Each of the 9 films with (11-20) faces in the table was calculated with r2SCAN+SOC using the unnamed code, and the columns give their ionisation energy and band gap. These calculations start from structures relaxed with PBEsol, not with the method used for the properties themselves.

```
crystal          crystal structure    film  ionisation energy (eV)  band gap (eV)
ZrSiC2(11-20)                 P3m1   6.6 Å                    3.92          0.328
ZnSiSb2(11-20)                 R3m   4.3 Å                    5.24          0.821
TaPC2(11-20)                   R3m   6.1 Å                    4.05          0.226
Ga2SbAs(11-20)                 R3m  10.4 Å                    4.82          0.667
GePb2C(11-20)                  R3m   4.0 Å                    4.53          0.500
GaInTe2(11-20)                R-3m   4.2 Å                    5.33          0.628
ZnSnSbAs(11-20)                R3m   4.3 Å                    5.05          0.785
InCuO2(11-20)                 P3m1   3.4 Å                    5.08          1.044
InBP2(11-20)                   R3m   9.1 Å                    4.87          0.433
```

If the crystals are compared in pairs, the one with the higher ionisation energy mostly has the larger band gap too. The trend does not hold for GaInTe2(11-20) and ZnSnSbAs(11-20). With 5.33 eV, GaInTe2(11-20) has the higher ionisation energy (against 5.05 eV for ZnSnSbAs(11-20)), but its band gap is smaller: 0.628 eV against 0.785 eV. The mean ionisation energy is 4.17 eV for the 3 crystals that contain carbon and 5.07 eV for all other crystals in the table.